## Calculated density of states near the Fermi level and Fermi velocity of crystals of space group F-43m

We calculate density of states near the Fermi level and Fermi velocity for 13 crystals of space group F-43m with LDA, using SIESTA, and list them below. Structure relaxation precedes these calculations and uses PBEsol. The calculations do not produce the mean atomic mass. The formula determines it.

```
crystal   DOS within 0.2 eV of the Fermi level (states/eV per atom)  mean atomic mass (u)  mean Fermi velocity (×10⁵ m/s)
ZnCrFeCo                                                       1.50                 58.04                             1.1
TiCoNiRu                                                       1.01                 66.64                             1.5
TaCoNiRu                                                       1.03                 99.91                             1.7
NiCu2Pt                                                        1.02                 95.22                             2.1
NbFeCoSi                                                       0.40                 58.94                             2.4
AlCoCuRu                                                       1.23                 62.63                             2.7
MgZrAlRu                                                       0.74                 60.90                             3.4
MgZrRuSn                                                       0.45                 83.83                             3.5
MgZrInRu                                                       0.68                 82.85                             3.9
MgZrZnRu                                                       0.67                 70.49                             4.2
MgZrGaRu                                                       0.60                 71.58                             4.5
Li2GaRh                                                        0.33                 46.63                             7.9
AlNiCu2                                                        0.39                 53.19                             8.3
```

The Fermi velocity ranges from 1.1 ×10⁵ m/s for ZnCrFeCo to 8.3 ×10⁵ m/s for AlNiCu2. Crystals with a higher density of states near the Fermi level tend to have a lower Fermi velocity. Exceptions exist, among them MgZrInRu and NbFeCoSi. The density of states near the Fermi level of MgZrInRu is higher (0.68 states/eV per atom versus 0.40 states/eV per atom), while its Fermi velocity is higher (3.9 ×10⁵ m/s versus 2.4 ×10⁵ m/s).